# Computed longitudinal speed of sound, Debye temperature, density and Poisson's ratio of elemental crystals

Below you will find longitudinal speed of sound, Debye temperature, density and Poisson's ratio of 9 elemental crystals. The numbers come from PBE+D3 calculations run in CP2K.

| crystal | structure | longitudinal speed of sound (km/s) | elastic Debye temperature (K) | density (g/cm³) | Poisson's ratio |
|---|---|---|---|---|---|
| Au | fcc | 3.1 | 132 | 19.060 | 0.44 |
| In | I4/mmm | 2.5 | 97 | 7.141 | 0.44 |
| Sn | I4/mmm | 2.9 | 120 | 7.082 | 0.42 |
| Cu | fcc | 5.2 | 390 | 9.206 | 0.33 |
| Al | fcc | 6.9 | 478 | 2.793 | 0.31 |
| As | Pm-3m | 4.7 | 318 | 6.168 | 0.28 |
| Te | P3_121 | 3.0 | 185 | 6.347 | 0.23 |
| Te | P3_221 | 3.2 | 194 | 6.338 | 0.22 |
| Ge | diamond | 4.8 | 339 | 5.080 | 0.19 |

In most cases a higher Debye temperature goes along with a higher longitudinal speed of sound. Compare Te (P3_121) with Au: Te (P3_121) has the higher Debye temperature, 185 K against 132 K, and still its longitudinal speed of sound is lower, 3.0 km/s against 3.1 km/s. Of all the crystals listed, Al has the highest longitudinal speed of sound (6.9 km/s) and In the lowest (2.5 km/s).